Calculations with PBE+D3(BJ) in the unnamed code were carried out for 12 single layers, and the resulting mean nearest-neighbour distance, density of states near the Fermi level and energy above the bulk are tabulated below.

```
crystal     mean nearest-neighbour distance (Å)  DOS within 0.2 eV of the Fermi level (states/eV per atom)  energy above the bulk (J/m²)
CuBr2                                    2.4134                                                       0.89                          0.30
ZrTe2                                    2.8971                                                       0.34                          0.56
Ta2PdSe5                                 2.5539                                                       0.21                          0.51
ZrTi2SnTe8                               2.8019                                                       0.43                          0.52
WMo3Te6Se2                               2.6633                                                       0.26                          0.57
ReMoSe4                                  2.5155                                                       0.43                          0.59
Ta4MoS10                                 2.4485                                                       0.50                          0.55
FeCoO4                                   1.8714                                                       0.57                          0.28
TaSeS                                    2.5010                                                       0.49                          0.53
TiTe2                                    2.7598                                                       0.49                          0.63
NbW2Se3S3                                2.4550                                                       0.42                          0.61
HfTe2                                    2.8817                                                       0.29                          0.51
```

Of the crystals listed, CuBr2 has the highest density of states near the Fermi level (0.89 states/eV per atom), while Ta2PdSe5 has the lowest density of states near the Fermi level (0.21 states/eV per atom). A tendency can be seen in the table: where the mean nearest-neighbour distance is larger, the density of states near the Fermi level is usually lower. The trend does not hold for TiTe2 and NbW2Se3S3: although TiTe2 has the larger mean nearest-neighbour distance of the two (2.7598 Å against 2.4550 Å), its density of states near the Fermi level of 0.49 states/eV per atom is higher than the 0.42 states/eV per atom of NbW2Se3S3. Likewise, the tendency is not followed by ZrTe2 and Ta2PdSe5. For ZrTe2, a mean nearest-neighbour distance of 2.8971 Å is found, against 2.5539 Å for Ta2PdSe5, while the density of states near the Fermi level of ZrTe2 (0.34 states/eV per atom) is higher than that of Ta2PdSe5 (0.21 states/eV per atom). The crystals CuBr2 and Ta4MoS10 have nearly the same mean nearest-neighbour distance (2.4134 Å and 2.4485 Å), yet their values of density of states near the Fermi level differ clearly: 0.89 states/eV per atom against 0.50 states/eV per atom.